### Lattice parameter c and band gap of crystals of space group P2/c

The table below lists the lattice parameter c and band gap of 7 crystals of space group P2/c, calculated with rev-vdW-DF2 in CP2K.

\begin{tabular}{lrr}
\hline
crystal & c (Å) & band gap (eV) \\
\hline
HfI4 & 7.07 & 2.1 \\
ZrHfSe4 & 6.52 & 0.3 \\
SnCl4 & 6.23 & 1.9 \\
ZrCl4 & 6.19 & 3.4 \\
HfCl4 & 6.15 & 3.8 \\
TiCl4 & 5.92 & 2.3 \\
HfF4 & 4.93 & 6.5 \\
\hline
\end{tabular}

On the whole, the larger the band gap, the smaller the lattice parameter c. The trend has exceptions. HfI4 has a larger band gap than ZrHfSe4 (2.1 eV against 0.3 eV), yet its lattice parameter c, 7.07 Å, is larger than that of ZrHfSe4, 6.52 Å. HfF4 and HfI4 mark the lower and upper limits of the lattice parameter c, with 4.93 Å and 7.07 Å respectively. Along TiCl4 5.92 Å, ZrCl4 6.19 Å, HfCl4 6.15 Å, where one element moves down its group, the lattice parameter c does not change in one direction.